### Maximum zone-centre phonon frequency without LO shift, density and minimum optical phonon frequency in a set of crystals that contain hafnium

Calculations with PET-OMat-S in UPET provide the maximum zone-centre phonon frequency without LO shift, density and minimum optical phonon frequency of 15 crystals that contain hafnium, which are given in the table below. The mean atomic mass follows from the formula and is therefore not a calculated result.

| crystal | max. phonon at Γ, no LO shift (cm⁻¹) | mean atomic mass (u) | density (g/cm³) | min. optical phonon at Γ (cm⁻¹) |
|---|---|---|---|---|
| LaHf3Bi5 (P-62m) | 151 | 191.0 | 7.77 | 12.21 |
| ScHfSn (P4/nmm) | 200 | 114.1 | 8.08 | 84.49 |
| HfHg2 (cubic Laves) | 207 | 193.2 | 14.71 | -59.90 |
| HfMn6Ge2Sn4 (P6/mmm) | 297 | 86.8 | 8.93 | 49.86 |
| Hf3Fe8W (P3m1) | 335 | 97.2 | 12.02 | 59.85 |
| HfNb3S8 (I-42m) | 383 | 59.5 | 5.06 | -77.38 |
| Hf5NbN6 (P2/m) | 528 | 89.1 | 12.80 | 91.79 |
| Zr2HfNb2N5 (Immm) | 532 | 61.7 | 8.83 | -126.23 |
| ZrHf4NbN6 (P3m1) | 533 | 81.8 | 11.68 | 69.47 |
| HfTiN (Pm) | 575 | 80.1 | 9.51 | 81.28 |
| Hf2C (R-3m) | 588 | 123.0 | 12.39 | 126.24 |
| HfCoF6 (Fm-3m) | 655 | 43.9 | 4.39 | 12.97 |
| Ca2HfPbO6 (I4/m) | 746 | 56.2 | 6.76 | -180.34 |
| Hf2TiVO8 (C2/m) | 770 | 48.6 | 6.95 | -77.97 |
| HfSi5Ge3C3 (Pm) | 811 | 47.7 | 5.08 | -41.31 |

A tendency can be seen in the table: a higher mean atomic mass mostly comes with a higher density. LaHf3Bi5 and ZrHf4NbN6 form an exception: with mean atomic mass values of 191.0 u and 81.8 u, the density of LaHf3Bi5 (7.77 g/cm³) is lower than that of ZrHf4NbN6 (11.68 g/cm³). LaHf3Bi5 has heavier atoms than ZrHf4NbN6, yet it is less dense. The reason is that each atom occupies more volume, at 40.829 Å³ against 11.633 Å³.

Negative entries in the phonon table should be read as imaginary frequencies. A structure that shows one is not stable in the form given.